Calculated band gap and ionisation energy for films with (10-10) faces

Here we have 14 films with (10-10) faces, and for each of them the band gap and ionisation energy as calculated with PBE. The calculations were run in VASP 6.6.1. Before these calculations, the structures had been relaxed with a different method, PBEsol.

| crystal | crystal structure | film | band gap (eV) | ionisation energy (eV) |
|---|---|---|---|---|
| ZnS(10-10) | wurtzite | 13.1 Å | 2.33 | 5.9 |
| SiGe2Sn(10-10) | P6_3mc | 14.3 Å, H-capped | 0.32 | 4.3 |
| ZnSe(10-10) | wurtzite | 10.3 Å | 1.77 | 5.6 |
| SiGe3(10-10) | P6_3mc | 6.9 Å, H-capped | 1.06 | 4.6 |
| CuCl(10-10) | wurtzite | 12.9 Å | 1.18 | 5.3 |
| InN(10-10) | – | 12 Å, In at the surface | 0.22 | 5.1 |
| LiBr(10-10) | wurtzite | 14.3 Å | 4.95 | 7.1 |
| Ge(10-10) | P6_3/mmc | 13.9 Å, H-capped | 0.48 | 4.2 |
| SiC(10-10) | P6_3mc | 8.0 Å, H-capped | 2.75 | 5.0 |
| CdSe(10-10) | wurtzite | 14.9 Å | 1.09 | 5.6 |
| CdS(10-10) | wurtzite | 14.3 Å | 1.44 | 5.9 |
| GaAs(10-10) | wurtzite | 13.9 Å | 0.83 | 4.8 |
| CdTe(10-10) | P3_121 | 17.0 Å | 0.72 | 4.8 |
| HgS(10-10) | P6_3mc | 7.2 Å | 0.42 | 5.0 |

- The largest band gap in the table belongs to LiBr(10-10), at 4.95 eV, and the smallest to InN(10-10), at 0.22 eV.
- As a rule, though not a strict one, the crystals with a higher ionisation energy are also those with a larger band gap.
- The tendency does not always hold. For InN(10-10) the ionisation energy is 5.1 eV, for SiGe3(10-10) it is 4.6 eV. The band gap of InN(10-10) is 0.22 eV, which is smaller than the 1.06 eV of SiGe3(10-10).
- We see the same kind of departure with CdSe(10-10) and SiC(10-10). Here the ionisation energy is higher for CdSe(10-10) (5.6 eV) than for SiC(10-10) (5.0 eV), and still the band gap of CdSe(10-10) is smaller, at 1.09 eV as opposed to 2.75 eV for SiC(10-10).
- With ionisation energies of 5.1 eV and 5.0 eV, InN(10-10) and SiC(10-10) are nearly level, whereas their band gaps of 0.22 eV and 2.75 eV are not.